### Point defects in crystals that contain oxygen: maximum gap near the Fermi level and maximum atomic spin moment

Below are 8 point defects in crystals that contain oxygen with their maximum gap near the Fermi level and maximum atomic spin moment, all computed with RPBE using GPAW. Relaxation of the structures had been done earlier, with PBEsol.

| crystal | crystal structure | defect | max. gap near the Fermi level (eV) | max. spin moment of an atom (μB) |
|---|---|---|---|---|
| Ba2TiPbO6 | Fm-3m | 16.7% N | 0.317 | 0.292 |
| Li2NbBiO6 | R3 | Bi vacancy, cell of 39 atoms | 0.904 | 0.498 |
| TiO2 | P4_2/mnm | F interstitial, cell of 25 atoms | 1.041 | 0.297 |
| AlInO3 | R3c | Pb-doped, cell of 40 atoms | 1.145 | 0.210 |
| MgZnO2 | P3m1 | Cu-doped, cell of 36 atoms | 1.190 | 0.592 |
| Y2TaNbO8 | C2 | Nb interstitial, cell of 25 atoms | 2.199 | 0.290 |
| ScTaO4 | Pc | Ta vacancy, cell of 23 atoms | 2.657 | 0.582 |
| Mg5CdO6 | C2/m | Mg vacancy (site 2 of 3), cell of 23 atoms | 3.185 | 0.162 |

The table shows no clear relation between maximum atomic spin moment and maximum gap near the Fermi level. For Ba2TiPbO6 with 16.7% N, the maximum atomic spin moment is 0.292 μB and the maximum gap near the Fermi level is 0.317 eV. For the Nb interstitial in Y2TaNbO8, they are 0.290 μB and 2.199 eV. The maximum atomic spin moments nearly agree, while the maximum gaps near the Fermi level do not. The maximum atomic spin moment is largest for Cu-doped MgZnO2 (0.592 μB) and smallest for the Mg vacancy in Mg5CdO6 (0.162 μB).